**Computed density and elastic constant C33 for crystals that contain fluorine**

We calculated the density and elastic constant C33 of 8 crystals that contain fluorine with MACE-MPA-0, running the calculations in MACE. The table gathers the results. The mean atomic mass was not calculated in the usual sense. You can get it from the formula alone.

```
crystal   structure  density (g/cm³)  C33 (GPa)  mean atomic mass (u)
MgF2         rutile             3.02        186                    21
Cu3PO4F3         R3             3.35         79                    31
K2PdF4       I4/mmm             3.46         70                    37
K2WCl2F4     P4/mmm             3.47         59                    45
MnNiF6          R-3             3.86        105                    28
Cs3CuF5      P4/mbm             4.32         32                    62
Cs3PtF5      P4/mbm             5.24         36                    77
Pt3PO4F3         R3             6.43         83                    67
```

- As a rough rule, crystals with a higher elastic constant C33 tend to have a lower mean atomic mass.
- Pt3PO4F3 and K2PdF4 run against this tendency. Pt3PO4F3 has the higher elastic constant C33 of the two (83 GPa and 70 GPa), while its mean atomic mass is higher (67 u and 37 u).
- Of all the crystals listed, MgF2 has the highest elastic constant C33 and Cs3CuF5 the lowest elastic constant C33, with 186 GPa and 32 GPa.